**The change in volume per atom, distance to the site's neighbours and maximum gap near the Fermi level of point defects in crystals that contain sodium**

For this comparison I took 9 point defects in crystals that contain sodium and calculated their change in volume per atom, distance to the site's neighbours and maximum gap near the Fermi level with PBE, using the unnamed plane-wave code.

| crystal | crystal structure | defect | change in volume (%) | mean distance to neighbours (Å) | max. gap near the Fermi level (eV) |
|---|---|---|---|---|---|
| RbNaH2O2 | Pm | N-doped, +1% biaxial strain in the (001) plane, cell of 36 atoms | -0.01 | 1.0399 | 1.042 |
| Na3VO4 | I-42m | Ti-doped, cell of 32 atoms | 1.34 | 1.8274 | 3.694 |
| NaGe2N3 | Cmc2_1 | O-doped, cell of 36 atoms | 1.73 | 1.8953 | 1.933 |
| Na2LiRh3O6 | C2/m | F-doped, cell of 36 atoms | 1.47 | 2.3130 | 0.259 |
| NaLiCr2O4 | P-1 | Pb-doped, cell of 32 atoms | 7.09 | 2.3164 | 0.522 |
| Na3SbSeS3 | R3m | Sn-doped, cell of 32 atoms | -1.12 | 2.4534 | 1.582 |
| NaZnP | P4/nmm | Li-doped, +3% biaxial strain in the (001) plane, cell of 24 atoms | -0.09 | 2.5630 | 0.802 |
| NaBiS2 | R-3m | As-doped, cell of 28 atoms | 0.73 | 2.9598 | 1.182 |
| NaLaSeO | R3m | I-doped, cell of 52 atoms | 2.94 | 3.3359 | 1.887 |

The maximum gaps near the Fermi level range from 0.259 eV for F-doped Na2LiRh3O6 up to 3.694 eV for Ti-doped Na3VO4. Here the maximum gap near the Fermi level and the distance to the site's neighbours appear to go their own ways.